Density and volume per atom of crystals with the rock-salt structure, a worked exercise

Consider the following 15 crystals with the rock-salt structure. Their density and volume per atom were calculated using VASP at the PBE0 level, and the results are given in the table. The mean atomic mass column is obtained from the formula alone, not from the computed results.

| crystal | density (g/cm³) | volume per atom (Å³) | mean atomic mass (u) |
|---|---|---|---|
| PbTe | 8.1 | 34.4 | 167 |
| MgO | 3.6 | 9.2 | 20 |
| CdSe | 6.9 | 23.1 | 96 |
| SnO | 6.8 | 16.3 | 67 |
| NaCl | 2.2 | 22.5 | 29 |
| GaAs | 6.4 | 18.8 | 72 |
| LiCl | 2.1 | 16.6 | 21 |
| AlN | 4.2 | 8.2 | 20 |
| PbSe | 8.1 | 29.4 | 143 |
| BeTe | 6.0 | 19.0 | 68 |
| SrO | 5.0 | 17.2 | 52 |
| InPd | 9.3 | 19.8 | 111 |
| HfB | 11.3 | 13.9 | 95 |
| CdS | 5.9 | 20.4 | 72 |
| BaS | 4.2 | 33.1 | 85 |

At one end of the range of volumes per atom stands PbTe, with 34.4 Å³. At the other end is AlN, with 8.2 Å³. Crystals with a larger volume per atom tend, on the whole, to have a higher mean atomic mass as well. Compare NaCl with HfB. The volume per atom of NaCl is larger (22.5 Å³ against 13.9 Å³), while its mean atomic mass is lower (29 u against 95 u). The 3 crystals that contain oxygen have a mean volume per atom of 14.2 Å³, while the others average 21.6 Å³.